Using the unnamed code and r2SCAN+D3(BJ), we determined the surface energy, electron affinity, ionisation energy and band gap of 10 films that contain zinc. The table summarizes these results.

| crystal | crystal structure | film | surface energy (J/m²) | electron affinity (eV) | ionisation energy (eV) | band gap (eV) |
|---|---|---|---|---|---|---|
| Zn2BeTeSe2(11-20) | P3m1 | 4.0 Å | 0.462 | 2.8 | 6.004 | 3.17 |
| Zn2SiO4(010) | Pbam | 9.4 Å | 1.399 | 3.1 | 5.768 | 2.64 |
| Zn4CdTe4Se(100) | Imm2 | 4.3 Å | 0.379 | 2.9 | 5.655 | 2.71 |
| ZnO(100) | P4_2/mnm | 8.3 Å | 0.928 | 4.2 | 5.698 | 1.54 |
| NaScZn4N4(100) | P2/m | 11.5 Å | 1.072 | 2.5 | 3.712 | 1.17 |
| ZnSiN2(11-20) | P3m1 | 4.6 Å | 1.766 | 4.2 | 5.683 | 1.46 |
| ZnGeO3(10-11) | R-3 | 8.2 Å | 1.776 | 5.0 | 7.425 | 2.42 |
| InGaZnO4(11-20) | R3m | 6.6 Å | 1.396 | 4.4 | 6.514 | 2.13 |
| ZnCN2(110) | I-42d | 12.4 Å | 0.523 | 2.8 | 6.288 | 3.49 |
| ZnAlInO4(11-20) | R3m | 6.6 Å | 1.468 | 4.1 | 6.454 | 2.39 |

Among these crystals, the electron affinity was largest for ZnGeO3(10-11), with 5.0 eV, and smallest for NaScZn4N4(100), with 2.5 eV. Crystals with a larger electron affinity mostly showed a higher surface energy as well. The comparison of Zn4CdTe4Se(100) with NaScZn4N4(100) ran counter to this: an electron affinity of 2.9 eV against 2.5 eV came with a surface energy of 0.379 J/m² against 1.072 J/m², so the surface energy of Zn4CdTe4Se(100) was lower.